# Band gap, surface energy and work function of films that contain zinc

We calculated the band gap, surface energy and work function of 11 films that contain zinc with r2SCAN, using the unnamed plane-wave code. The results are collected in the table.

```
crystal	crystal structure	film	band gap (eV)	surface energy (J/m²)	work function (eV)
Mn2ZnO6(10-11)	P-31m	11.9 Å	0.00	0.6	6.91
Lu4Zn2CuIr(10-10)	R-3m	5.5 Å	0.00	1.5	3.43
SrZnAu5(100)	I-4m2	10.7 Å	0.00	0.9	4.51
Mg2ZnCdO4(010)	Amm2	4.0 Å	0.00	3.2	4.87
Th3LaZn2(110)	Fmm2	7.3 Å	0.00	1.1	3.10
MgZnO2(100)	Cmmm	7.9 Å	0.00	3.2	6.05
Zn2Al7(10-10)	P-31m	12.7 Å	0.00	1.0	4.18
SrZn2Ag(110)	P4/mmm	9.7 Å	0.00	0.4	2.93
Zn5Au(10-10)	P-62m	8.2 Å	0.00	1.0	4.01
Mg3ZnIn2(010)	P-62m	14.9 Å	0.00	0.6	3.65
LaMg2Zn2(100)	I4/mmm	4.3 Å	0.00	1.0	3.38
```

The work function did not follow the surface energy in any clear way here. Taking only the 3 crystals that contain oxygen gave a mean surface energy of 2.3 J/m². The other crystals averaged 0.9 J/m².